The following table gives density of states near the Fermi level, net spin moment per atom and degree of spin polarisation near the Fermi level for 9 crystals that contain ruthenium. These are calculated values, obtained with VASP at the optB86b-vdW level. Before these calculations, all structures had been relaxed using PBEsol.

```
crystal    structure  DOS within 0.2 eV of the Fermi level (states/eV per atom)  net moment per atom (μB)  degree of spin polarisation (%)
RuRe       CsCl type                                                      1.770                       0.2                              5.5
Co2NiRu3       P-3m1                                                      1.346                       0.4                              3.7
Ru4SiGe        P-6m2                                                      1.358                       0.2                             18.4
Sr2NbRuO6       I4/m                                                      0.345                       0.1                             72.6
CoRu2       fluorite                                                      1.543                       0.5                             15.9
Sr2RuSnO6       I4/m                                                      0.501                       0.2                             99.6
Sr2HfRuO6       I4/m                                                      0.276                       0.2                             92.8
SrCaRu2O6      I-42m                                                      0.605                       0.3                             20.6
Sr2ZrRuO6       I4/m                                                      0.268                       0.2                             92.1
```

On the whole, crystals with a higher density of states near the Fermi level have a lower degree of spin polarisation near the Fermi level. This does not hold for every pair. CoRu2 has the higher density of states near the Fermi level (1.543 states/eV per atom against 1.346 states/eV per atom for Co2NiRu3), yet its degree of spin polarisation near the Fermi level is higher: 15.9 % against 3.7 %. Splitting the table, the 5 crystals that contain oxygen give a mean density of states near the Fermi level of 0.399 states/eV per atom and the others 1.504 states/eV per atom. RuRe shows the highest density of states near the Fermi level in the table, at 1.770 states/eV per atom, whilst Sr2ZrRuO6 shows the lowest, at 0.268 states/eV per atom.